Below are calculated values of the densities for 12 crystals that contain arsenic. The method is PBEsol, and the program is GPAW. Unlike the other columns, the mean atomic mass comes from the formula alone. These calculations do not show whether all of these crystals can be made. Some exist only on paper.

```
crystal     structure  density (g/cm³)  mean atomic mass (u)
Ca3AsPO8          R3m            3.768                    27
MgGeAsP           P-4            3.617                    51
Al4SbAs2P        Pmm2            3.591                    51
InB3As4         P-43m            5.486                    56
CuAg2AsS4         I-4            4.901                    60
Al2In2As3P       Pmm2            4.543                    67
Al5Sb4As           Cm            4.157                    70
GaAs             R-3m            5.148                    72
SrZn2As2        P-3m1            5.597                    74
YTaGa2As2        F222            8.681                    93
KHgAs        P6_3/mmc            5.907                   105
KHgAs          P6_3mc            5.326                   105
```

The density is highest for YTaGa2As2, with 8.681 g/cm³. It is lowest for Al4SbAs2P, with 3.591 g/cm³. The mean atomic mass and the density tend to rise together. Where the mean atomic mass is higher, the density is mostly higher too. The tendency fails for Al5Sb4As and InB3As4. Of the two, Al5Sb4As has the higher mean atomic mass, with 70 u against 56 u. But the density of Al5Sb4As is lower: 4.157 g/cm³ against 5.486 g/cm³. The atoms of Al5Sb4As occupy more space than those of InB3As4, at 27.8 Å³ against 16.9 Å³ per atom. This outweighs their greater mass. So Al5Sb4As is the less dense crystal. If only the 4 crystals that contain phosphorus are counted, the mean density is 3.880 g/cm³. The other crystals give a mean of 5.650 g/cm³.